Results for crystals that contain lithium: mean nearest-neighbour distance, density and band gap

With rVV10 in Quantum ESPRESSO 7.5, the mean nearest-neighbour distance, density and band gap were calculated for 7 crystals that contain lithium, and the table collects the results. Unlike the other columns, the mean atomic mass is fixed by the formula alone.

```json
[
  {"crystal": "Li2CdSi", "structure": "Heusler", "mean nearest-neighbour distance (Å)": 2.76, "density (g/cm³)": 3.944, "band gap (eV)": 0.00, "mean atomic mass (u)": 38.6},
  {"crystal": "LiZnP", "structure": "half-Heusler", "mean nearest-neighbour distance (Å)": 2.50, "density (g/cm³)": 3.551, "band gap (eV)": 1.35, "mean atomic mass (u)": 34.4},
  {"crystal": "LiInSi", "structure": "half-Heusler", "mean nearest-neighbour distance (Å)": 2.73, "density (g/cm³)": 3.965, "band gap (eV)": 0.27, "mean atomic mass (u)": 49.9},
  {"crystal": "LiGaSi", "structure": "half-Heusler", "mean nearest-neighbour distance (Å)": 2.57, "density (g/cm³)": 3.329, "band gap (eV)": 0.29, "mean atomic mass (u)": 34.9},
  {"crystal": "LiAsBr4", "structure": "R-3m", "mean nearest-neighbour distance (Å)": 2.77, "density (g/cm³)": 4.389, "band gap (eV)": 0.00, "mean atomic mass (u)": 66.9},
  {"crystal": "LiAlSi", "structure": "half-Heusler", "mean nearest-neighbour distance (Å)": 2.58, "density (g/cm³)": 1.944, "band gap (eV)": 0.25, "mean atomic mass (u)": 20.7},
  {"crystal": "LiAg2Sn", "structure": "Heusler", "mean nearest-neighbour distance (Å)": 2.90, "density (g/cm³)": 7.531, "band gap (eV)": 0.00, "mean atomic mass (u)": 85.3}
]
```

As a tendency, crystals whose band gap is larger have a smaller mean nearest-neighbour distance. The tendency does not hold for LiInSi and LiAlSi: the band gap of LiInSi is larger (0.27 eV against 0.25 eV), but its mean nearest-neighbour distance, 2.73 Å, is larger than that of LiAlSi, 2.58 Å. The series LiAlSi 2.58 Å, LiGaSi 2.57 Å, LiInSi 2.73 Å changes one element down a group, but the mean nearest-neighbour distance neither rises nor falls throughout. Of the crystals listed, LiAg2Sn has the largest mean nearest-neighbour distance, at 2.90 Å, and LiZnP the smallest mean nearest-neighbour distance, at 2.50 Å.